Table 1 lists the electron affinity and surface energy of 13 films that contain copper, calculated at the PBE level with Quantum ESPRESSO.

\begin{tabular}{lrrrr}
\hline
crystal & crystal structure & film & electron affinity (eV) & surface energy (J/m²) \\
\hline
InCuO2(11-20) & R-3m & 8.4 Å & 4.4 & 0.833 \\
Cu2O(111) & Pn-3m & 12.4 Å & 4.3 & 0.746 \\
BaCuP(11-20) & P6\_3/mmc & 4.2 Å & 1.9 & 0.580 \\
Cu2SnS3(010) & Cc & 17.4 Å & 4.9 & 0.389 \\
GaCuSe2(110) & I-42d & 10.1 Å & 4.3 & 0.318 \\
AlCuSe2(110) & I-42d & 6.0 Å & 4.7 & 0.312 \\
Na2InCuP2(001) & P-4m2 & 21.3 Å & 2.2 & 0.239 \\
CuSbS2(010) & Pnma & 7.7 Å & 4.3 & 0.194 \\
CuAgS(010) & Cmcm & 3.4 Å & 4.0 & 0.168 \\
GaCuAsCl(010) & Cc & 7.9 Å & 3.7 & 0.165 \\
CuBiTeSe(010) & Pmc2\_1 & 13.1 Å & 4.5 & 0.136 \\
Cu2HgI4(101) & I-42m & 16.7 Å & 4.5 & 0.060 \\
CuCl(10-10) & wurtzite & 9.9 Å & 4.2 & -0.122 \\
\hline
\end{tabular}

For these crystals, knowing the surface energy gives little indication of the electron affinity. The electron affinity ranges from 1.9 eV for BaCuP(11-20) to 4.9 eV for Cu2SnS3(010).